Work function and density of states near the Fermi level of films that contain titanium

For 9 films that contain titanium, we calculated the work function and density of states near the Fermi level using RPBE as implemented in SIESTA 5.4.2, and the results are collected here. We used structures previously relaxed at the PBEsol level.

\begin{tabular}{lrrrr}
\hline
crystal & crystal structure & film & work function (eV) & DOS within 0.2 eV of the Fermi level (states/eV per atom) \\
\hline
HfTi2CN2(110) & I4/mmm & 6.6 Å & 2.660 & 0.3 \\
HfTiN2(10-10) & P-3m1 & 7.9 Å & 3.530 & 0.4 \\
Ti2CO(11-20) & R-3m & 4.5 Å & 2.834 & 0.5 \\
TiH2(110) & fluorite & 7.7 Å & 2.549 & 0.5 \\
TiSiGe(010) & Fdd2 & 10.8 Å & 3.601 & 0.7 \\
ZrTiNiSi3(010) & Amm2 & 7.4 Å & 3.841 & 0.7 \\
TiZn3(111) & Cu3Au type & 13.4 Å & 3.017 & 0.8 \\
HfTiSi2(010) & Pmc2\_1 & 5.1 Å & 3.772 & 1.1 \\
Ti3Sn(0001) & P6\_3/mmc & 9.4 Å & 3.796 & 1.5 \\
\hline
\end{tabular}

- The work function and the density of states near the Fermi level broadly rise together: where the work function is larger, the density of states near the Fermi level is mostly higher.
- ZrTiNiSi3(010) and HfTiSi2(010) go against this trend: ZrTiNiSi3(010) has the larger work function of the two (3.841 eV against 3.772 eV), yet its density of states near the Fermi level is lower (0.7 states/eV per atom against 1.1 states/eV per atom).
- For the 3 crystals that contain silicon, the work function averages 3.738 eV. The other crystals average 3.064 eV.